The table below covers 13 crystals that contain oxygen. The effective electron mass and minimum direct gap in it were calculated with r2SCAN+D3(BJ), using VASP 6.6.1. The structures weren't relaxed again. They had been relaxed with r2SCAN before. The mean atomic mass column is just worked out from the formula of each crystal.

```json
[
  {"crystal": "HgSiO3", "structure": "R32", "mean atomic mass (u)": 55.33, "electron mass (mₑ)": 0.199, "minimum direct gap (eV)": 0.975},
  {"crystal": "Si2GeSnO8", "structure": "P3", "mean atomic mass (u)": 31.29, "electron mass (mₑ)": 0.594, "minimum direct gap (eV)": 3.656},
  {"crystal": "RbZnCO3F", "structure": "P-6m2", "mean atomic mass (u)": 32.84, "electron mass (mₑ)": 0.409, "minimum direct gap (eV)": 1.685},
  {"crystal": "RbCdCO3F", "structure": "P-6m2", "mean atomic mass (u)": 39.55, "electron mass (mₑ)": 0.425, "minimum direct gap (eV)": 2.387},
  {"crystal": "CaCO3", "structure": "Pnma", "mean atomic mass (u)": 20.02, "electron mass (mₑ)": 1.310, "minimum direct gap (eV)": 5.449},
  {"crystal": "Zn3CdO4", "structure": "Cm", "mean atomic mass (u)": 46.57, "electron mass (mₑ)": 0.143, "minimum direct gap (eV)": 0.752},
  {"crystal": "RbCaCO3F", "structure": "P-6m2", "mean atomic mass (u)": 29.22, "electron mass (mₑ)": 0.567, "minimum direct gap (eV)": 4.966},
  {"crystal": "Mg2GeSnO6", "structure": "Cc", "mean atomic mass (u)": 33.59, "electron mass (mₑ)": 0.386, "minimum direct gap (eV)": 2.856},
  {"crystal": "MgZnGa2In2O8", "structure": "Pm", "mean atomic mass (u)": 41.91, "electron mass (mₑ)": 0.247, "minimum direct gap (eV)": 2.224},
  {"crystal": "MgAlInO4", "structure": "Imma", "mean atomic mass (u)": 32.87, "electron mass (mₑ)": 0.324, "minimum direct gap (eV)": 3.381},
  {"crystal": "MgZn2CdO4", "structure": "Pm", "mean atomic mass (u)": 41.43, "electron mass (mₑ)": 0.217, "minimum direct gap (eV)": 1.194},
  {"crystal": "LuBO3", "structure": "R-3c", "mean atomic mass (u)": 46.76, "electron mass (mₑ)": 0.470, "minimum direct gap (eV)": 6.084},
  {"crystal": "SiGeSn2O8", "structure": "Pmmm", "mean atomic mass (u)": 38.84, "electron mass (mₑ)": 0.253, "minimum direct gap (eV)": 1.812}
]
```

So effective electron mass and minimum direct gap tend to rise together, and a larger effective electron mass generally means a larger minimum direct gap. Not every crystal fits, though. Si2GeSnO8 has an effective electron mass of 0.594 mₑ against 0.470 mₑ for LuBO3, but its minimum direct gap, at 3.656 eV, is smaller than the 6.084 eV of LuBO3.

There is another exception in RbZnCO3F and MgZnGa2In2O8. Of the two, RbZnCO3F has the larger effective electron mass, 0.409 mₑ against 0.247 mₑ, yet its minimum direct gap is smaller than that of MgZnGa2In2O8: 1.685 eV compared with 2.224 eV. For minimum direct gap, the two ends are LuBO3 at 6.084 eV and Zn3CdO4 at 0.752 eV. Averaged over the 4 crystals that contain zinc, the minimum direct gap is 1.464 eV, while the others come to 3.507 eV.